Please find below the Debye temperature, formation energy and Poisson's ratio of 13 crystals of four elements, which I calculated with PET-MAD-S 1.6 in UPET.

\begin{tabular}{lrrrr}
\hline
crystal & structure & elastic Debye temperature (K) & formation energy (eV/atom) & Poisson's ratio \\
\hline
ScAl2GaN4 & P-42m & 690.9 & -1.3834 & 0.2890 \\
Zr2Si3GeN8 & R3m & 652.0 & -0.9169 & 0.3135 \\
Hf3Ti2MoN6 & P-62m & 638.6 & -1.6772 & 0.1903 \\
Zr3Hf3TiN7 & I4mm & 538.0 & -1.9274 & 0.2520 \\
YSc2InP4 & I4/mmm & 409.6 & -1.2388 & 0.2745 \\
Al4SbAs2P & Cm & 371.8 & -0.5139 & 0.2575 \\
Sr2CdSe2F2 & P-4m2 & 278.3 & -2.7309 & 0.2728 \\
ZnBePb2As4 & P1 & 247.4 & -0.0989 & 0.2657 \\
AlGaCu2Te4 & I-4 & 225.8 & -0.3969 & 0.3042 \\
Pd2Te2SeS & Pm & 214.7 & -0.3129 & 0.3012 \\
GaIn2Te2Se & Immm & 201.7 & -0.3842 & 0.2847 \\
K3AuSi3Ge & Pmn2\_1 & 190.7 & -0.2130 & 0.3079 \\
Ag2SnSeS2 & Cmc2\_1 & 151.9 & -0.3193 & 0.4077 \\
\hline
\end{tabular}

Crystals with a higher formation energy tend, on the whole, to have a lower Debye temperature. For Zr2Si3GeN8 and Sr2CdSe2F2 the tendency is reversed. The formation energy is -0.9169 eV/atom for Zr2Si3GeN8 and -2.7309 eV/atom for Sr2CdSe2F2, while the Debye temperature is 652.0 K and 278.3 K, so that the Debye temperature of Zr2Si3GeN8 is higher despite its higher formation energy. Taking separately the 4 crystals that contain nitrogen, I find a mean formation energy of -1.4762 eV/atom, compared with -0.6899 eV/atom for the other crystals. In the table, ZnBePb2As4 has the highest formation energy and Sr2CdSe2F2 the lowest formation energy, with values of -0.0989 eV/atom and -2.7309 eV/atom respectively. It is worth keeping in mind that not all of these crystals are necessarily possible to make. Calculations like these cannot tell, and some exist only on paper.